## Mean nearest-neighbour distance and density for a set of crystals of three elements

This table covers 9 crystals of three elements. The columns give mean nearest-neighbour distance and density, calculated with PBEsol using VASP 6.6.1. The mean atomic mass column is derived from the formula alone.

| crystal | mean nearest-neighbour distance (Å) | density (g/cm³) | mean atomic mass (u) |
|---|---|---|---|
| PbSnS2 (C2/m) | 2.883 | 6.55 | 97.5 |
| Al6NiPt3 (P3m1) | 2.493 | 8.74 | 80.6 |
| Cd8SeS7 (P3m1) | 2.533 | 4.95 | 75.2 |
| Ca2AuC (Cmcm) | 2.611 | 5.91 | 72.3 |
| MnCr3Ga2 (Amm2) | 2.422 | 8.17 | 58.4 |
| InCu3S3 (R-3) | 2.367 | 5.59 | 57.4 |
| NaMn4O8 (R-3m) | 1.947 | 3.90 | 28.5 |
| Al2GaN3 (Cm) | 1.900 | 4.26 | 27.6 |
| FeCuB8 (C2/m) | 1.756 | 4.44 | 20.6 |

PbSnS2 has the largest mean nearest-neighbour distance in the table, at 2.883 Å. FeCuB8 has the smallest, at 1.756 Å. Crystals with a larger mean nearest-neighbour distance mostly have a higher mean atomic mass as well. Ca2AuC and Al6NiPt3 go against the tendency. The mean nearest-neighbour distance is larger for Ca2AuC, at 2.611 Å against 2.493 Å. Its mean atomic mass is still lower, at 72.3 u against 80.6 u.